Effective electron mass, effective hole mass and band gap for crystals of three elements

The effective electron mass, effective hole mass and band gap given below for 10 crystals of three elements were obtained from r2SCAN calculations performed with VASP. All calculations used structures that had been relaxed beforehand with PBE+D3(BJ). We note that the mean atomic mass follows from the composition and was not computed.

| crystal | structure | electron mass (mₑ) | hole mass (mₑ) | band gap (eV) | mean atomic mass (u) |
|---|---|---|---|---|---|
| Al4SeS3 | P-3m1 | 0.53 | 0.576 | 1.58 | 35.4 |
| ZnSnO2 | Imma | 0.25 | 0.891 | 1.63 | 54.0 |
| AgSbO2 | P4mm | 0.49 | 0.701 | 0.81 | 65.4 |
| Cd3Sn5O8 | Imm2 | 1.35 | 0.477 | 0.33 | 66.2 |
| HfSn2S6 | C2/m | 0.73 | 0.566 | 0.93 | 67.6 |
| Sb8Se3S9 | Pm | 0.44 | 0.848 | 1.18 | 75.0 |
| MgIn2Se4 | R-3m | 0.13 | 1.641 | 0.87 | 81.4 |
| GeSn3Se8 | P2/m | 0.40 | 0.599 | 0.33 | 88.4 |
| Sb4Se5S | Pmn2_1 | 0.41 | 0.883 | 1.01 | 91.4 |
| WMoSe4 | Pmma | 0.63 | 0.841 | 0.87 | 99.3 |

Across the table, the effective electron mass is largest for Cd3Sn5O8 (1.35 mₑ) and smallest for MgIn2Se4 (0.13 mₑ). In most cases, a crystal whose effective hole mass is larger has an effective electron mass that is smaller. Sb8Se3S9 and GeSn3Se8 depart from this trend: Sb8Se3S9 has the larger effective hole mass (0.848 mₑ against 0.599 mₑ), yet its effective electron mass is larger (0.44 mₑ against 0.40 mₑ).